## A table of effective hole mass and minimum direct gap for crystals that contain oxygen

Below are the effective hole mass and minimum direct gap of 7 crystals that contain oxygen, obtained from HLE17 calculations in VASP. Before these calculations, the geometries were relaxed with HSE06.

```json
[
  {"crystal": "Zr3TiO8", "structure": "I-42m", "hole mass (mₑ)": 1.9, "minimum direct gap (eV)": 3.6},
  {"crystal": "Ba2AgSbO6", "structure": "I4/m", "hole mass (mₑ)": 2.5, "minimum direct gap (eV)": 1.0},
  {"crystal": "Au2MoO4", "structure": "spinel", "hole mass (mₑ)": 2.8, "minimum direct gap (eV)": 1.8},
  {"crystal": "Ba3ZnP2O", "structure": "P4/mmm", "hole mass (mₑ)": 0.5, "minimum direct gap (eV)": 1.5},
  {"crystal": "LaAuO2", "structure": "Pnnm", "hole mass (mₑ)": 1.3, "minimum direct gap (eV)": 2.1},
  {"crystal": "CaO", "structure": "rock salt", "hole mass (mₑ)": 1.0, "minimum direct gap (eV)": 4.9},
  {"crystal": "SbNO", "structure": "I2_12_12_1", "hole mass (mₑ)": 5.0, "minimum direct gap (eV)": 2.0}
]
```

The smallest effective hole mass, 0.5 mₑ, belongs to Ba3ZnP2O, and the largest, 5.0 mₑ, to SbNO. Between the minimum direct gap and the effective hole mass of these crystals there is no clear connection.